**Elastic constant C12 and elastic constant C33 of crystals of space group P4/mmm**

Here are elastic constant C12 and elastic constant C33 for 10 crystals of space group P4/mmm. Every value was calculated with LDA, using SIESTA.

| crystal | C12 (GPa) | C33 (GPa) |
|---|---|---|
| TaNbC2 | 265 | 850 |
| TaNbSi2 | 206 | 421 |
| TaNbGe2 | 200 | 402 |
| Al2NiCu | 147 | 209 |
| Mg2ZnCdO4 | 121 | 298 |
| GaPb2SbO6 | 101 | 285 |
| AlCdS2F | 88 | 256 |
| ScGaN2 | 84 | 374 |
| GaInSb2 | 77 | 127 |
| AlSnS2F | 67 | 221 |

There is a tendency for elastic constant C33 and elastic constant C12 to rise together: where the elastic constant C33 is higher, the elastic constant C12 is usually higher too. Against the tendency, ScGaN2 and Al2NiCu stand the other way round in elastic constant C12: ScGaN2 has the higher elastic constant C33 (374 GPa vs. 209 GPa), but an elastic constant C12 of 84 GPa, which is lower than 147 GPa.